Single layers: density of states near the Fermi level and mean nearest-neighbour distance

Listed here are 15 single layers together with their density of states near the Fermi level and mean nearest-neighbour distance, each obtained from an rSCAN calculation in GPAW.

| crystal | DOS within 0.2 eV of the Fermi level (states/eV per atom) | mean nearest-neighbour distance (Å) |
|---|---|---|
| TiSeS | 0.14 | 2.461 |
| TiSe2 | 0.19 | 2.552 |
| TiSnSe4 | 0.19 | 2.603 |
| GePbTeC | 0.21 | 2.265 |
| TiTe2 | 0.38 | 2.771 |
| HfWSe4 | 0.42 | 2.576 |
| NbMoS4 | 0.42 | 2.422 |
| NbSnSe4 | 0.46 | 2.625 |
| MoSnSe4 | 0.54 | 2.571 |
| ReMoS4 | 0.56 | 2.380 |
| GaAuSeS | 0.57 | 2.441 |
| CoCuTeSe | 0.58 | 2.431 |
| ReTeSe | 0.66 | 2.574 |
| NbSeS | 0.92 | 2.514 |
| NbTeSe | 0.99 | 2.666 |

In this table, the mean nearest-neighbour distance and the density of states near the Fermi level show no clear relation to each other. The 4 crystals that contain titanium have a mean density of states near the Fermi level of 0.23 states/eV per atom, and the others one of 0.58 states/eV per atom. Among these crystals, NbTeSe has the highest density of states near the Fermi level, at 0.99 states/eV per atom, and TiSeS the lowest, at 0.14 states/eV per atom.